Below are electron affinity and band gap for 11 films that contain gallium. All numbers come from our own PBEsol calculations in GPAW. We take structures that were relaxed beforehand with PBE, not with the method of these calculations.

```
crystal	crystal structure	film	electron affinity (eV)	band gap (eV)
Ga3Sb2As(11-20)	P3m1	6.4 Å	4.47	0.224
GaPSe4(100)	I-4	12.0 Å	4.58	1.275
AlGaO3(0001)	R-3	17.9 Å	2.98	3.565
GaInSbAs(11-20)	P3m1	6.6 Å	4.22	0.753
Al2GaSb3(11-20)	P3m1	8.8 Å	3.90	0.760
Ga3AsP2(11-20)	P3m1	5.9 Å	4.92	0.403
GaAlSb2(11-20)	P3m1	11.0 Å	3.95	0.936
Al5Ga3B2N10(11-20)	–	8 Å, B at the surface	3.25	2.114
GaIn2SbP2(11-20)	P3m1	8.5 Å	3.86	0.952
AlGaCu2O4(11-20)	P-3m1	7.4 Å	3.92	0.860
Ga2InAs3(010)	Imm2	6.2 Å	4.75	0.201
```

- The electron affinity spans from 2.98 eV for AlGaO3(0001) to 4.92 eV for Ga3AsP2(11-20).
- The electron affinity and the band gap tend to move in opposite directions: a larger electron affinity usually comes with a smaller band gap.
- GaPSe4(100) and Al2GaSb3(11-20) do not fit the tendency. With the larger electron affinity (4.58 eV against 3.90 eV), GaPSe4(100) still has the larger band gap (1.275 eV against 0.760 eV).
- Among these crystals, 5 contain aluminium. Their electron affinity averages 3.60 eV, while the rest average 4.47 eV.